# Calculated net spin moment per atom and formation energy of crystals of space group I4mm

We calculated the net spin moment per atom and formation energy of 19 crystals of space group I4mm with PBE, using VASP 6.6.1, and collect the results in the table below. The mean atomic mass is included for reference and is fixed by the formula, independent of the calculations.

\begin{tabular}{lrrr}
\hline
crystal & net moment per atom (μB) & mean atomic mass (u) & formation energy (eV/atom) \\
\hline
Fe2Co3Ni2 & 1.59 & 58.0 & 0.01 \\
EuGaRu2As & 1.37 & 99.7 & -0.55 \\
SmPtSi3 & 1.12 & 85.9 & -0.77 \\
LaGdCuO4 & 0.99 & 60.5 & -2.65 \\
Mn5Ge4Sn3 & 0.75 & 76.8 & 0.05 \\
AlCoRu & 0.71 & 62.3 & -0.28 \\
Al2CoNiRu & 0.48 & 54.5 & -0.25 \\
Sr3FeTeO7 & 0.38 & 46.5 & -2.02 \\
Sr3FeWO7 & 0.32 & 51.2 & -2.39 \\
K2OsBrCl5 & 0.22 & 58.4 & -1.15 \\
K2OsBrF5 & 0.22 & 49.3 & -2.00 \\
HfMoPb3O7 & 0.14 & 84.0 & -1.84 \\
BaCaRuO4 & 0.12 & 48.9 & -2.02 \\
NaLaVO4 & 0.11 & 39.5 & -2.66 \\
Sr3VMoO7 & 0.05 & 43.5 & -2.63 \\
MnFePt & 0.00 & 102.0 & -0.09 \\
HfFe2SnSb & 0.00 & 106.1 & 0.14 \\
MnFePd & 0.00 & 72.4 & 0.05 \\
KNaCoF4 & 0.00 & 28.1 & -2.28 \\
\hline
\end{tabular}

For the majority of entries, a crystal whose mean atomic mass is higher than that of another also has a higher formation energy. For HfMoPb3O7 and Fe2Co3Ni2 the trend is reversed: HfMoPb3O7 has the higher mean atomic mass of the two (84.0 u against 58.0 u), while its formation energy is lower (−1.84 eV/atom against 0.01 eV/atom). Separating the 7 crystals that contain oxygen from the rest gives mean values of the formation energy of −2.32 eV/atom and −0.59 eV/atom, respectively.